Crystals with the antifluorite structure and their band gaps

The table holds 10 crystals with the antifluorite structure. It lists their band gaps. VASP 6.6.1 was used to compute these with rSCAN. Mean atomic mass is taken from the formula. It is not part of the computed results.

| crystal | mean atomic mass (u) | band gap (eV) |
|---|---|---|
| Na2S | 26.0 | 3.08 |
| Na2Se | 41.7 | 2.61 |
| Be2C | 10.0 | 1.53 |
| Mg2Si | 25.6 | 0.42 |
| Mg2Ge | 40.4 | 0.40 |
| Al2Mo | 50.0 | 0.00 |
| Al2Cu | 39.2 | 0.00 |
| Al2Au | 83.6 | 0.00 |
| Al2Ru | 51.7 | 0.00 |
| In2Au | 142.2 | 0.00 |

- Na2S and Mg2Si have nearly the same mean atomic mass, 26.0 u and 25.6 u. Their band gap differs clearly, 3.08 eV against 0.42 eV.
- The band gap mostly falls as the mean atomic mass grows. A few crystals may break this pattern.
- Compare Na2S with Be2C. The mean atomic mass is higher for Na2S, at 26.0 u against 10.0 u. The band gap of Na2S, 3.08 eV, is nevertheless larger than that of Be2C, 1.53 eV.
- The mean band gap is 0.00 eV for the 4 crystals that contain aluminium. It is 1.34 eV for the others.